# Computed density of states near the Fermi level and work function of films that contain copper

Below are 9 films that contain copper. For each one, the table shows the density of states near the Fermi level and work function that come out of our LDA calculations in VASP 6.6.1. The structures we start from come out of an earlier relaxation with PBEsol, not with the method used here.

```
crystal	crystal structure	film	DOS within 0.2 eV of the Fermi level (states/eV per atom)	work function (eV)
Cu3Sn(100)	Pmmn	4.3 Å	0.492	4.882
MgAl2Cu(001)	Cmcm	14.2 Å	0.360	4.402
Al2Cu3(001)	–	10 Å, Al at the surface	0.317	4.665
InCu2Au2Sn(100)	I4mm	8.0 Å	0.369	4.830
CuPtSn2(010)	Pnnm	10.5 Å	0.568	4.662
NiCu(11-20)	R-3m	7.4 Å	1.192	4.889
Th4ZnCu(101)	–	9 Å, Zn at the surface	1.350	3.612
ZrCuSi2(100)	P4/nmm	5.5 Å	0.551	4.464
Al2CuAu(100)	P2_1/m	18.6 Å	0.252	4.689
```

Density of states near the Fermi level goes up and down with no clear relation to work function in these crystals.